**Density, minimum direct gap and lattice parameter c of crystals with the wurtzite structure**

We calculated the density, minimum direct gap and lattice parameter c of 8 crystals with the wurtzite structure with rVV10. The calculations were run in Quantum ESPRESSO. The results are in the table.

| crystal | density (g/cm³) | minimum direct gap (eV) | c (Å) |
|---|---|---|---|
| GaP | 4.0 | 1.24 | 6.42 |
| GeTe | 4.6 | 1.19 | 6.33 |
| AlAs | 3.5 | 1.53 | 6.69 |
| BN | 3.4 | 8.24 | 4.25 |
| GaN | 5.8 | 1.54 | 5.27 |
| SiC | 3.1 | 4.05 | 5.11 |
| CdSe | 5.4 | 0.28 | 7.16 |
| ZnSe | 5.0 | 0.92 | 6.68 |

The lattice parameter c and the minimum direct gap tend to move in opposite directions. A crystal with a larger lattice parameter c usually has a smaller minimum direct gap. Compare AlAs with GeTe. The lattice parameter c is larger for AlAs (6.69 Å) than for GeTe (6.33 Å). But the minimum direct gap of AlAs (1.53 eV) is larger than that of GeTe (1.19 eV).